Calculated longitudinal speed of sound and shear modulus of crystals that contain lithium

This table summarises the longitudinal speed of sound and shear modulus of 17 crystals that contain lithium. The values are not measured but were calculated with PET-OMat-S in UPET. Unlike the other quantities, the mean atomic mass is not calculated but derived from the chemical formula.

```
crystal	structure	mean atomic mass (u)	longitudinal speed of sound (km/s)	shear modulus (GPa)
NaLiMgMn3O8	R3m	24.79	6.59	50.53
Li2CdCo6Si3	Cmmm	47.01	5.83	76.54
LiV2AgO4	P2/m	35.09	5.74	24.65
LiFeF4	Cmmm	23.13	4.83	20.11
SrLiAlIn2P4	P-42m	52.79	4.49	14.82
LiCu2	CdI2 type	44.68	4.49	28.27
LiGaGe	half-Heusler	49.76	4.41	30.86
Li2Y2MgSn	P-6m2	55.78	4.27	22.17
Li3Sb	P4/mmm	35.65	4.26	18.95
LiMn2NiSb2	R3m	69.84	4.13	30.06
LiLaCdAs2	Pmmm	81.62	3.87	27.79
LiInCo4Se8	F-43m	70.66	3.87	16.10
Li2In	Cmcm	42.90	3.84	21.21
Rb2Li2SeS	Pmm2	49.31	3.61	14.62
Li6VBr7Cl	I4mm	45.82	3.42	13.57
Li6VBr8	Fm-3m	48.79	3.35	13.47
CaLi2Ag3	P-3m1	62.93	3.33	15.57
```

Of the crystals listed, Li2CdCo6Si3 has the highest shear modulus, at 76.54 GPa, and Li6VBr8 the lowest shear modulus, at 13.47 GPa. Crystals with a higher shear modulus tend, on the whole, to have a higher longitudinal speed of sound as well. One departure concerns LiMn2NiSb2 and LiFeF4. With a shear modulus of 30.06 GPa, LiMn2NiSb2 exceeds LiFeF4 (20.11 GPa), while its longitudinal speed of sound, at 4.13 km/s, is lower than that of LiFeF4, at 4.83 km/s.